The surface energy and mean nearest-neighbour distance of films with (110) faces that contain zinc

For 13 films with (110) faces that contain zinc we have calculated the surface energy and mean nearest-neighbour distance with PET-OMat-S, using UPET, and the results are collected in the following table.

```
crystal          crystal structure    film  surface energy (J/m²)  mean nearest-neighbour distance (Å)
Zr2ZnPd(110)                P4/mmm   7.1 Å                   1.40                                 2.83
Nb3ZnNi(110)                  I4mm   9.3 Å                   1.73                                 2.62
TiMnZnPb(110)                 Pmm2   7.1 Å                   0.61                                 2.76
ZnCdPt2(110)                P4/mmm   8.2 Å                   1.19                                 2.67
MnZn(110)                CsCl type  12.7 Å                   1.40                                 2.61
ZnO(110)                 rock salt   7.7 Å                   1.41                                 2.09
ZnSe(110)              zinc blende  16.2 Å                   0.31                                 2.45
Sc2ZnAl(110)               Heusler   7.1 Å                   1.24                                 2.87
ZnNi(110)                   P4/mmm   9.4 Å                   1.59                                 2.49
Zn2NiPt(110)                  Pmmm   4.3 Å                   1.24                                 2.54
LiZnFe2As2(110)               Pmma   7.7 Å                   1.05                                 2.41
ZnGeAs2(110)                 I-42d   4.1 Å                   0.47                                 2.40
ZnS(110)               zinc blende  15.1 Å                   0.42                                 2.32
```

For the crystals at hand, the mean nearest-neighbour distance does not follow the surface energy in any recognisable way. The mean nearest-neighbour distance spans a range from 2.09 Å for ZnO(110) up to 2.87 Å for Sc2ZnAl(110). In surface energy, Zr2ZnPd(110) and ZnO(110) are almost alike, at 1.40 J/m² and 1.41 J/m². In mean nearest-neighbour distance they are not: Zr2ZnPd(110) has 2.83 Å, ZnO(110) has 2.09 Å.